For 9 point defects in crystals that contain niobium, the substitution energy and change in volume per atom listed here were calculated with PBEsol, using the unnamed code.

| crystal | crystal structure | defect | substitution energy (eV) | change in volume (%) |
|---|---|---|---|---|
| Ba3Nb2O8 | R-3m | Sn-doped, cell of 26 atoms | 7.130 | 0.38 |
| NbRu3 | P4/mmm | Ni-doped, −1.6% biaxial strain in the (001) plane, cell of 32 atoms | −0.346 | −0.40 |
| TaNbC2 | Pmma | W-doped, cell of 32 atoms | 1.125 | −0.51 |
| TiNbAl12W2 | I4/mmm | Hg-doped, cell of 32 atoms | 0.746 | 0.90 |
| Nb3S4 | P6_3/m | P-doped, cell of 28 atoms | 0.532 | 0.31 |
| BaNb4O6 | P4/mmm | Sr-doped, cell of 44 atoms | 0.320 | −0.51 |
| Nb4WCN4 | P3m1 | F-doped, cell of 40 atoms | −0.704 | 0.39 |
| KNbO3 | P4mm | Rb-doped, cell of 40 atoms | 0.357 | 0.53 |
| HfNb3O8 | Immm | N-doped, cell of 24 atoms | 2.811 | 0.10 |

In this table the change in volume per atom and the substitution energy show no clear relation.